## Crystals of space group P3m1 compared by band gaps

The table lists the band gaps of 10 crystals of space group P3m1, calculated with r2SCAN in VASP. The mean atomic mass is not a result of the calculations but follows from the formula.

| crystal | band gap (eV) | mean atomic mass (u) |
|---|---|---|
| GeSn5 | 0.0 | 111.03 |
| CdSb2C | 0.0 | 91.99 |
| Ga4Sb3P | 0.0 | 84.39 |
| Mg3BiSb | 0.5 | 80.73 |
| SiGe5 | 0.6 | 65.21 |
| SiGe2 | 0.8 | 57.78 |
| ZnAs2C | 0.0 | 56.81 |
| BaAlSiH | 1.0 | 48.35 |
| YAl3N4 | 2.8 | 28.23 |
| SiC2 | 1.6 | 17.37 |

A larger band gap tends to go with a lower mean atomic mass. Compare Mg3BiSb with ZnAs2C: Mg3BiSb has the larger band gap (0.5 eV versus 0.0 eV) but the higher mean atomic mass (80.73 u versus 56.81 u). Of the crystals, 3 contain antimony. Their mean band gap is 0.2 eV, compared with 1.0 eV for the rest.